Density and band gap for a set of crystals that contain oxygen

For 12 crystals that contain oxygen, the table gives density and band gap. The values come from PBEsol calculations run in GPAW.

```
crystal	structure	density (g/cm³)	band gap (eV)
SiO2	Pccn	2.383	5.59
Na3SbO3	I-43m	3.726	3.06
ScOF	P2_1/c	3.937	4.54
CdSO4	Pmn2_1	4.714	3.29
ZrNbSi2O8	I-4m2	4.744	0.00
Ca2TiBiO6	Fm-3m	5.339	0.00
LaScAl2O6	Fm-3m	5.435	1.78
NaTi2BiO6	R3	6.040	2.63
ScTaCd2O6	P4/mmm	7.133	0.00
ZrHfCd2O6	P4/mmm	7.235	0.00
GePbO4	Cmmm	8.131	0.00
La2PtO4	I4/mmm	8.711	0.00
```

As a rule, the entries with a higher density are those with a smaller band gap. The trend does not hold for NaTi2BiO6 and ZrNbSi2O8. Although the density of NaTi2BiO6 is higher (6.040 g/cm³ versus 4.744 g/cm³), its band gap is larger (2.63 eV versus 0.00 eV).

The density is highest for La2PtO4 and lowest for SiO2, at 8.711 g/cm³ and 2.383 g/cm³ respectively. The density barely separates CdSO4 (4.714 g/cm³) from ZrNbSi2O8 (4.744 g/cm³), whereas the band gap does: 3.29 eV against 0.00 eV.